Calculated lattice parameter a, density of states near the Fermi level and density of crystals of space group Pmma that contain platinum

Listed here are 7 crystals of space group Pmma that contain platinum with their lattice parameter a, density of states near the Fermi level and density, calculated at the PBEsol level using GPAW 26.7.0.

| crystal | a (Å) | DOS within 0.2 eV of the Fermi level (states/eV per atom) | density (g/cm³) |
|---|---|---|---|
| VPt | 4.3603 | 1.0 | 14.76 |
| CoPt | 4.2605 | 1.0 | 16.23 |
| PtSi | 4.7193 | 0.4 | 12.94 |
| PtRe | 4.4311 | 0.9 | 21.66 |
| TiPt | 4.5741 | 1.0 | 13.33 |
| Pt2SiGe | 4.9010 | 0.2 | 13.52 |
| PtMo | 4.4562 | 0.7 | 16.25 |

- The lattice parameter a is largest for Pt2SiGe and smallest for CoPt, with values of 4.9010 Å and 4.2605 Å.
- As a tendency, the lattice parameter a and the density of states near the Fermi level run in opposite directions: the crystals whose lattice parameter a is larger mostly have a density of states near the Fermi level that is lower.
- TiPt does not fit this tendency: its lattice parameter a is larger than that of PtRe (4.5741 Å against 4.4311 Å), yet its density of states near the Fermi level is higher (1.0 states/eV per atom against 0.9 states/eV per atom).